### Computed defect formation energy and maximum shift of a host atom for a set of point defects in crystals that contain aluminium

Here you find 16 point defects in crystals that contain aluminium with their defect formation energy and maximum shift of a host atom, each calculated with SevenNet-l3i5 in SevenNet.

| crystal | crystal structure | defect | defect formation energy (eV) | max. shift of a host atom (Å) |
|---|---|---|---|---|
| TiAlIrRu | Cmm2 | Ir-on-Ti antisite, +3.6% biaxial strain in the (110) plane, cell of 32 atoms | 1.7 | 0.071 |
| Ti2Al2NiCu2Ir | P-4m2 | Ni-on-Cu antisite (site 2 of 2), cell of 32 atoms | -0.6 | 0.077 |
| ScAl2Ga3N6 | P3m1 | Sc-on-Al antisite (site 2 of 2), cell of 36 atoms | -0.5 | 0.180 |
| AlBN2 | P3m1 | N vacancy (next to 1 B), cell of 35 atoms | 4.3 | 0.187 |
| LiAlSi | P4/nmm | Li-on-Al antisite, cell of 24 atoms | -0.2 | 0.241 |
| AlGaF6 | R-3 | Ga interstitial, cell of 33 atoms | 3.4 | 0.242 |
| AlIn5N6 | P3m1 | Al-on-In antisite (site 2 of 5), cell of 36 atoms | -2.8 | 0.259 |
| Al4As3P | Pmm2 | Al vacancy (next to 4 As), −2.4% biaxial strain in the (001) plane, cell of 31 atoms | 2.2 | 0.280 |
| AlInAsP | Pm | Al vacancy (site 2 of 3), cell of 23 atoms | 2.9 | 0.281 |
| Zn3AlInO6 | R3m | O vacancy (site 6 of 6), cell of 32 atoms | 4.3 | 0.327 |
| Al7As6P | R3m | As vacancy (site 4 of 6), cell of 41 atoms | 3.6 | 0.355 |
| AlB3P4 | P-4m2 | P vacancy (next to 2 B), cell of 31 atoms | 2.8 | 0.393 |
| Al6NiRu | P-6m2 | Ni-on-Al antisite (next to 7 Al, 1 Ni and 3 Ru), cell of 32 atoms | -1.1 | 0.518 |
| AlInO3 | R32 | O interstitial, cell of 41 atoms | 1.8 | 0.726 |
| AlGa5Se3S3 | – | Se-on-Ga antisite (next to 1 Al, 2 S and 1 Se), sheet, cell of 36 atoms | 1.5 | 0.900 |
| BaAlCdSi2 | P3m1 | Cd vacancy, cell of 29 atoms | 0.1 | 1.173 |

The maximum shift of a host atom goes up and down with no clear dependence on the defect formation energy. The Cd vacancy in BaAlCdSi2 has the largest maximum shift of a host atom in the table, 1.173 Å, and the Ir-on-Ti antisite in TiAlIrRu has the smallest, 0.071 Å. The defect energies assume neutral defects and atoms exchanged with the pure elements.